Here we look at 7 crystals with the rock-salt structure. The table shows their minimum direct gaps. We calculated these values with revPBE, using PySCF. The crystal structures were relaxed before these calculations. This was done with another method, PBEsol. Note the mean atomic mass in the table. It depends only on the formula and is not a calculation result.

```
crystal  mean atomic mass (u)  minimum direct gap (eV)
PbTe                      167                    0.732
BaTe                      132                    1.942
BaSe                      108                    2.276
BaS                        85                    2.432
AgCl                       72                    3.235
SrS                        60                    3.328
CaS                        36                    3.546
```

Let us start with the minimum direct gap. CaS has the largest minimum direct gap in the table, at 3.546 eV. PbTe has the smallest, at 0.732 eV. The mean atomic mass and the minimum direct gap put the crystals in opposite orders. Not one crystal is out of place. Take the 3 crystals that contain sulfur. Their minimum direct gap averages 3.102 eV. The other crystals average 2.046 eV.